## Calculated mean nearest-neighbour distance, elastic constant C12, elastic constant C13 and formation energy for crystals that contain germanium

This page collects calculated values of mean nearest-neighbour distance, elastic constant C12, elastic constant C13 and formation energy for 18 crystals that contain germanium. All calculations were carried out in SevenNet 0.13.0 with SevenNet-l3i5.

```json
[
  {"crystal": "LaIrGe (I4_1md)", "mean nearest-neighbour distance (Å)": 2.6294, "C12 (GPa)": 82.7, "C13 (GPa)": 93.1, "formation energy (eV/atom)": -0.868},
  {"crystal": "Si7GeC8 (P3m1)", "mean nearest-neighbour distance (Å)": 1.9022, "C12 (GPa)": 150.1, "C13 (GPa)": 87.3, "formation energy (eV/atom)": -0.175},
  {"crystal": "NiPdGe (P-62m)", "mean nearest-neighbour distance (Å)": 2.4573, "C12 (GPa)": 122.9, "C13 (GPa)": 147.4, "formation energy (eV/atom)": -0.428},
  {"crystal": "TaNb3In2Ge4Sb2 (I4mm)", "mean nearest-neighbour distance (Å)": 2.7568, "C12 (GPa)": 82.6, "C13 (GPa)": 85.1, "formation energy (eV/atom)": -0.162},
  {"crystal": "CsRbGeF6 (P3m1)", "mean nearest-neighbour distance (Å)": 2.1159, "C12 (GPa)": 13.5, "C13 (GPa)": 6.5, "formation energy (eV/atom)": -2.800},
  {"crystal": "LuNbGe2O8 (I-4m2)", "mean nearest-neighbour distance (Å)": 1.8305, "C12 (GPa)": 79.9, "C13 (GPa)": 125.0, "formation energy (eV/atom)": -2.301},
  {"crystal": "Rh3Ge2Se2 (R-3m)", "mean nearest-neighbour distance (Å)": 2.4874, "C12 (GPa)": 54.9, "C13 (GPa)": 40.3, "formation energy (eV/atom)": -0.276},
  {"crystal": "ZnGeN2 (R3m)", "mean nearest-neighbour distance (Å)": 1.8913, "C12 (GPa)": 125.2, "C13 (GPa)": 76.3, "formation energy (eV/atom)": -0.058},
  {"crystal": "TaWSi3Ge (P4mm)", "mean nearest-neighbour distance (Å)": 2.6648, "C12 (GPa)": 194.9, "C13 (GPa)": 119.3, "formation energy (eV/atom)": -0.284},
  {"crystal": "MgZn3GeO6 (R3m)", "mean nearest-neighbour distance (Å)": 1.9822, "C12 (GPa)": 225.4, "C13 (GPa)": 105.4, "formation energy (eV/atom)": -1.546},
  {"crystal": "Co3PtSi3Ge (R3)", "mean nearest-neighbour distance (Å)": 2.3660, "C12 (GPa)": 169.5, "C13 (GPa)": 172.9, "formation energy (eV/atom)": -0.479},
  {"crystal": "SiGeSn2 (R3m)", "mean nearest-neighbour distance (Å)": 2.6149, "C12 (GPa)": 39.6, "C13 (GPa)": 46.6, "formation energy (eV/atom)": 0.125},
  {"crystal": "In2GeSnO6 (R3)", "mean nearest-neighbour distance (Å)": 2.0265, "C12 (GPa)": 113.0, "C13 (GPa)": 88.8, "formation energy (eV/atom)": -1.425},
  {"crystal": "TaGe3Sn4 (P3m1)", "mean nearest-neighbour distance (Å)": 2.6220, "C12 (GPa)": 39.1, "C13 (GPa)": 50.3, "formation energy (eV/atom)": 0.397},
  {"crystal": "ZrGe2SnO6 (P4/mmm)", "mean nearest-neighbour distance (Å)": 2.1993, "C12 (GPa)": 169.4, "C13 (GPa)": 94.8, "formation energy (eV/atom)": -1.454},
  {"crystal": "Si2GeSnC2 (P3m1)", "mean nearest-neighbour distance (Å)": 1.9855, "C12 (GPa)": 86.5, "C13 (GPa)": 77.8, "formation energy (eV/atom)": 0.348},
  {"crystal": "SrSc2HfGe2 (I4mm)", "mean nearest-neighbour distance (Å)": 2.9252, "C12 (GPa)": 61.8, "C13 (GPa)": 41.4, "formation energy (eV/atom)": -0.465},
  {"crystal": "NiPdGe (P6_3/mmc)", "mean nearest-neighbour distance (Å)": 2.4984, "C12 (GPa)": 169.7, "C13 (GPa)": 119.3, "formation energy (eV/atom)": -0.379}
]
```

The highest elastic constant C12 in the table belongs to MgZn3GeO6 (225.4 GPa), and the lowest to CsRbGeF6 (13.5 GPa). Crystals with a higher elastic constant C13 tend to have a higher elastic constant C12 as well, although the trend is not without exceptions. One departure concerns LuNbGe2O8 and Si7GeC8. The elastic constant C13 is 125.0 GPa for LuNbGe2O8 and 87.3 GPa for Si7GeC8, while the elastic constant C12 is 79.9 GPa and 150.1 GPa respectively, so the elastic constant C12 of LuNbGe2O8 is lower despite the higher elastic constant C13. Another exception concerns LaIrGe and ZnGeN2. Although the elastic constant C13 of LaIrGe (93.1 GPa) is higher than that of ZnGeN2 (76.3 GPa), the elastic constant C12 of LaIrGe (82.7 GPa) is lower than that of ZnGeN2 (125.2 GPa). With elastic constants C13 of 93.1 GPa and 94.8 GPa, LaIrGe and ZrGe2SnO6 are nearly alike in this respect, but their elastic constants C12, 82.7 GPa and 169.4 GPa, are clearly apart.